Crystals of the CsCl type that contain thallium: lattice parameter a and density

Calculations with LDA in VASP 6.6.1 gave the lattice parameter a and density of 6 crystals of the CsCl type that contain thallium. The table shows the results. The mean atomic mass is not a calculated result. It follows from the formula.

```
crystal  mean atomic mass (u)  a (Å)  density (g/cm³)
SrTl                    146.0  3.955            7.841
TlBr                    142.1  3.842            8.323
YTl                     146.6  3.708            9.553
TlCl                    119.9  3.696            7.886
MgTl                    114.3  3.564            8.386
TlS                     118.2  3.475            9.361
```

The lattice parameter a ranges from 3.475 Å for TlS to 3.955 Å for SrTl. The mean atomic mass and the lattice parameter a tend to rise together. A higher mean atomic mass usually goes with a larger lattice parameter a. An exception is YTl. Its mean atomic mass of 146.6 u is higher than the 146.0 u of SrTl. Its lattice parameter a of 3.708 Å is smaller than the 3.955 Å of SrTl.